Table of density and mean nearest-neighbour distance for crystals that contain selenium

For 8 crystals that contain selenium I calculated the density and mean nearest-neighbour distance with CHGNet 0.3.0+D3(BJ), running the calculations in the chgnet package. The table lists the results. The column with the mean atomic mass comes from the formulas, not from the calculations.

```
crystal	density (g/cm³)	mean nearest-neighbour distance (Å)	mean atomic mass (u)
GaCuSe2 (I-42d)	5.593	2.40	73
MoSeS (Pm)	6.209	2.45	69
Zr3Se2S4 (P-1)	4.440	2.56	62
SnSeS (P6_3mc)	5.410	2.63	77
InSe (R3m)	5.528	2.66	97
HfSe2 (Pa-3)	7.994	2.68	112
ZrSe2 (CdI2 type)	5.488	2.69	83
SnSe2 (P6_3mc)	6.224	2.73	92
```

In this table SnSe2 reaches the largest mean nearest-neighbour distance, 2.73 Å, while GaCuSe2 has the smallest mean nearest-neighbour distance, 2.40 Å. I see a tendency for crystals with a higher mean atomic mass to have a larger mean nearest-neighbour distance too, with some exceptions. Compare GaCuSe2 with Zr3Se2S4. With 73 u against 62 u, GaCuSe2 has a higher mean atomic mass, yet its mean nearest-neighbour distance of 2.40 Å is smaller than the 2.56 Å of Zr3Se2S4. The tendency likewise fails for InSe against ZrSe2. The mean atomic mass is higher for InSe (97 u) than for ZrSe2 (83 u), while the mean nearest-neighbour distance is smaller for InSe (2.66 Å) than for ZrSe2 (2.69 Å).